This table holds calculated net spin moments per atom for 11 crystals of space group P4/mmm that contain platinum. The method is PBE, and the program is SIESTA 5.4.2. Structure relaxation was done separately, with PBEsol. The mean atomic mass is not a calculated result. It follows from the formula.

| crystal | mean atomic mass (u) | net moment per atom (μB) |
|---|---|---|
| NiPt6Ge | 162.7 | 0.000 |
| Fe2PtOs | 124.2 | 0.000 |
| NiPt6Si | 157.2 | 0.000 |
| Fe2PtRu | 102.0 | 0.000 |
| FePt2Mo | 135.5 | 0.839 |
| FeNi6Pt | 75.4 | 0.879 |
| FeNiPt2 | 126.2 | 1.175 |
| Fe5Ni2Pt3 | 98.2 | 1.644 |
| Fe6CoPt5 | 114.1 | 1.688 |
| Fe5Co2Ni2Pt | 71.0 | 1.892 |
| Fe9Ni2Pt | 67.9 | 2.152 |

Crystals with a larger net spin moment per atom mostly have a lower mean atomic mass. Fe2PtRu and FeNiPt2 are one counterexample. The net spin moment per atom of FeNiPt2 (1.175 μB) is larger than that of Fe2PtRu (0.000 μB), but the mean atomic mass of FeNiPt2 (126.2 u) is higher than that of Fe2PtRu (102.0 u).